## Densities across crystals of space group P2/m

Here are 12 crystals of space group P2/m. We calculated their densities with revPBE, using SIESTA. The mean atomic mass is here for reference. It's fixed by the formula, not computed.

```
crystal     mean atomic mass (u)  density (g/cm³)
TiSi3O8                       22             4.08
Ti4HCl                        38             4.27
Ti3NbO8                       30             4.51
Ti4Si3Ge                      44             4.69
ScInCu2O4                     44             5.16
GeSnSb4Se8                    94             5.75
HfSi3O8                       33             5.80
GeSnSb4Te8                   121             6.26
Nb6P5C                        60             6.35
Nb6CN5                        53             8.00
HfWMo2N4                      76            11.84
TaWMo2                       139            13.93
```

Which crystal has the highest density? That's TaWMo2, at 13.93 g/cm³. The lowest belongs to TiSi3O8, at 4.08 g/cm³. Now compare the density with the mean atomic mass. A higher density mostly comes with a higher mean atomic mass. But look at Nb6CN5 and GeSnSb4Se8. Nb6CN5 has the higher density, 8.00 g/cm³ against 5.75 g/cm³. Yet its mean atomic mass is lower: 53 u against 94 u. Here is the reason GeSnSb4Se8 loses to Nb6CN5 in density. Its atoms spread out more, 27.040 Å³ versus 11.064 Å³ per atom. The atoms are heavier, yes. But the volume term wins. GeSnSb4Se8 and HfSi3O8 have nearly equal densities, 5.75 g/cm³ and 5.80 g/cm³. Their mean atomic masses differ clearly, 94 u and 33 u. Average the density over the 4 crystals that contain titanium. You get 4.39 g/cm³. Over the rest, 7.89 g/cm³.